This table collects calculated elastic constant C33, elastic constant C12 and transverse speed of sound for 12 crystals of three elements. The calculations used SevenNet-l3i5 and were carried out in SevenNet 0.13.0.

```
crystal   structure  C33 (GPa)  C12 (GPa)  transverse speed of sound (km/s)
BaTiSb2      I4/mmm       57.7         30                             1.693
Pb3Te2S       P-3m1       59.3         25                             1.641
Hg3SeS2        P3m1       71.8         40                             1.335
In2TlP3        P3m1       96.0         31                             2.417
Cu8Sb3As       P4mm      103.8         73                             1.413
AlInS3          R32      130.1         73                             2.696
Zr5AgSn3   P6_3/mcm      175.9         84                             2.283
Ni2RuSi6     I4/mmm      205.5        138                             2.263
ZrSiC2       P6_3mc      231.4        107                             3.226
Al3NiCu        P3m1      232.3        101                             3.181
HfVO4        I4_1md      278.7         34                             3.380
VMo2N3          R32      668.3        250                             3.745
```

As a rule, the transverse speed of sound rises as the elastic constant C33 rises, although individual crystals deviate. One exception is Hg3SeS2 compared with BaTiSb2. Its elastic constant C33 of 71.8 GPa exceeds the 57.7 GPa of BaTiSb2, while its transverse speed of sound of 1.335 km/s is lower than the 1.693 km/s of BaTiSb2.